### Computed densities of states near the Fermi level for crystals of space group P3m1

Runs in GPAW 26.7.0 with PBE gave the densities of states near the Fermi level of the 10 crystals of space group P3m1 listed in the table. The crystal structures had been relaxed with LDA before these calculations. The mean atomic mass was added from the formula and did not come from the calculations.

```
crystal    DOS within 0.2 eV of the Fermi level (states/eV per atom)  mean atomic mass (u)
Si3Ge3C2                                                       0.194                  40.8
AlGa3AsN3                                                      0.163                  44.1
CdSiP2                                                         0.332                  50.6
TiTaNbC3                                                       0.306                  59.6
TaNbVC3                                                        0.401                  60.1
Ga3SbAsP                                                       0.021                  72.8
HfMoCO                                                         0.386                  75.6
MnSiSb2                                                        0.482                  81.6
YCoTeSe                                                        0.671                  88.6
CdSiSb2                                                        0.427                  96.0
```

Crystals with a higher density of states near the Fermi level mostly had a higher mean atomic mass as well. Against this tendency, the mean atomic mass of CdSiP2 (50.6 u) was lower than that of Ga3SbAsP (72.8 u), even though CdSiP2 had the higher density of states near the Fermi level (0.332 states/eV per atom against 0.021 states/eV per atom). The highest density of states near the Fermi level in the table was found for YCoTeSe, at 0.671 states/eV per atom. The lowest density of states near the Fermi level was that of Ga3SbAsP, at 0.021 states/eV per atom.